**Record of lattice parameter a, band gap and transverse speed of sound for crystals of space group I-4m2 that contain oxygen**

Below: lattice parameter a, band gap and transverse speed of sound for 8 crystals of space group I-4m2 that contain oxygen, as calculated with LDA in the unnamed code.

```
crystal	a (Å)	band gap (eV)	transverse speed of sound (km/s)
ThHfSi2O8	6.82	4.681	3.4
LaNbGe2O8	6.92	2.532	3.4
LaNbSiGeO8	6.86	2.563	3.7
LaNbSi2O8	6.82	2.393	3.8
NbAlSiGeO8	6.28	3.428	3.9
LuNbSiGeO8	6.61	3.075	3.9
YNbSiGeO8	6.66	3.016	4.3
ScNbSiGeO8	6.49	3.229	4.5
```

A higher transverse speed of sound tended to go with a smaller lattice parameter a in this table. Against this tendency, the lattice parameter a of LaNbSiGeO8 (6.86 Å) was larger than that of ThHfSi2O8 (6.82 Å), even though LaNbSiGeO8 had the higher transverse speed of sound (3.7 km/s against 3.4 km/s). Series: ScNbSiGeO8 4.5 km/s, YNbSiGeO8 4.3 km/s, LaNbSiGeO8 3.7 km/s. Down the group, the transverse speed of sound fell at each step. The mean transverse speed of sound was 3.6 km/s among the 3 crystals that contain lanthanum and 4.0 km/s among the rest.